Change in volume per atom and distance to the site's neighbours across a set of point defects in crystals that contain boron

Calculations with LDA in the unnamed code provide the change in volume per atom and distance to the site's neighbours of the 13 point defects in crystals that contain boron gathered in the table below.

```
crystal    crystal structure                                                                 defect  change in volume (%)  mean distance to neighbours (Å)
B7P2N5                   R3m                                                               3.57% Si                   0.6                            1.766
Ga3BSbP3                Pmm2                                              N-doped, cell of 32 atoms                  −1.2                            1.772
GdCo3B2               P6/mmm                                              C-doped, cell of 36 atoms                  −0.4                            1.975
FeCoNi2B4                 Pm                                             Mn-doped, cell of 32 atoms                   0.2                            2.069
Ru3OsB8                 Amm2                                             Fe-doped, cell of 36 atoms                  −1.2                            2.110
Ga2BP3                    Cc                                             Se-doped, cell of 36 atoms                   0.7                            2.117
Co2B                  I4/mcm                                             Al-doped, cell of 24 atoms                   4.5                            2.226
WB                  I4_1/amd                                                               12.5% Ta                   0.9                            2.350
Fe3CoB2                 Fmm2                      8.33% Mn, +1.6% biaxial strain in the (010) plane                   0.2                            2.435
HfB2                  P6/mmm                                              W-doped, cell of 24 atoms                  −1.7                            2.446
Al2InBSb4                R3m                                             Si-doped, cell of 32 atoms                   2.3                            2.734
YB6                    Pm-3m                                                               12.5% Er                   0.1                            2.969
YRu3B2                  Cmmm  Sr-doped, −1.6% biaxial strain in the (10-10) plane, cell of 36 atoms                   0.6                            3.106
```

In this table the distance to the site's neighbours does not follow the change in volume per atom in any evident manner. The largest change in volume per atom in the table belongs to Al-doped Co2B and the smallest to W-doped HfB2, the two values being 4.5 % and −1.7 %.